Films that contain niobium: mean nearest-neighbour distance and work function

Using VASP 6.6.1 and PBEsol, the mean nearest-neighbour distance and work function were calculated for 6 films that contain niobium. The results are tabulated below.

\begin{tabular}{lrrrr}
\hline
crystal & crystal structure & film & mean nearest-neighbour distance (Å) & work function (eV) \\
\hline
TaNb3(110) & Fm-3m & 9.3 Å & 2.75 & 4.68 \\
TiNb3C4(110) & – & 13 Å, Ti at the surface & 2.14 & 3.65 \\
NbAs2(100) & C2/m & 16.3 Å & 2.61 & 4.71 \\
TaNb2P3(010) & Cc & 14.1 Å & 2.47 & 4.08 \\
NbVO4(100) & I-4m2 & 5.8 Å & 1.88 & 4.00 \\
NbCoSn(110) & half-Heusler & 10.4 Å & 2.47 & 4.40 \\
\hline
\end{tabular}

There is a general tendency for the mean nearest-neighbour distance to increase along with the work function, with some departures from it. A case that does not fit is the comparison of NbAs2(100) (work function 4.71 eV, mean nearest-neighbour distance 2.61 Å) with TaNb3(110) (work function 4.68 eV, mean nearest-neighbour distance 2.75 Å), where the larger work function is accompanied by a smaller mean nearest-neighbour distance. The mean nearest-neighbour distance is largest for TaNb3(110) and smallest for NbVO4(100), with values of 2.75 Å and 1.88 Å respectively.